## Computed maximum atomic spin moment and maximum gap near the Fermi level, point defects in crystals that contain oxygen

Calculations with PBEsol in CP2K gave the maximum atomic spin moment and maximum gap near the Fermi level of the 13 point defects in crystals that contain oxygen in this table. Structures: relaxed with r2SCAN before the calculations reported here.

```
crystal     crystal structure                                      defect  max. spin moment of an atom (μB)  max. gap near the Fermi level (eV)
HfTiAl4O10               Amm2           Ti interstitial, cell of 49 atoms                              0.00                                 2.8
LuAlO3                    R3c                                      25% Cd                              0.13                                 3.7
GaCuO2                   R-3m                Ga vacancy, cell of 27 atoms                              0.32                                 0.9
In2Si2O7                Fd-3m                  As-doped, cell of 44 atoms                              0.37                                 0.7
Na2PHO4                  P2_1                  Cl-doped, cell of 32 atoms                              0.65                                 1.8
Ta2NiO6              P4_2/mnm                  Al-doped, cell of 36 atoms                              1.40                                 0.7
BPO4                      I-4                  Si-doped, cell of 30 atoms                              0.21                                 7.0
Mn3WO6                    R-3                  Ta-doped, cell of 40 atoms                              4.69                                 0.6
HfTi3O8                    Cm  Ti vacancy (site 1 of 3), cell of 35 atoms                              0.82                                 1.5
BaTiB2O6                  R-3                 B vacancy, cell of 29 atoms                              0.79                                 2.1
Nb2O5                    C2/c                  Cu-doped, cell of 42 atoms                              0.00                                 2.3
Li3PO4                 Pmn2_1                                    8.33% Mn                              4.17                                 2.2
Li2ZrTeO6                  R3                  Nb-doped, cell of 40 atoms                              0.19                                 2.9
```

Crystals with a larger maximum atomic spin moment mostly have a smaller maximum gap near the Fermi level. Compare Li3PO4 with 8.33% Mn and As-doped In2Si2O7: Li3PO4 with 8.33% Mn has the larger maximum atomic spin moment (4.17 μB, 0.37 μB), but the larger maximum gap near the Fermi level (2.2 eV, 0.7 eV). The tendency fails for Si-doped BPO4 and Cu-doped Nb2O5 too. With 0.21 μB against 0.00 μB, the maximum atomic spin moment of Si-doped BPO4 is larger, yet its maximum gap near the Fermi level, 7.0 eV, is larger than the 2.3 eV found for Cu-doped Nb2O5.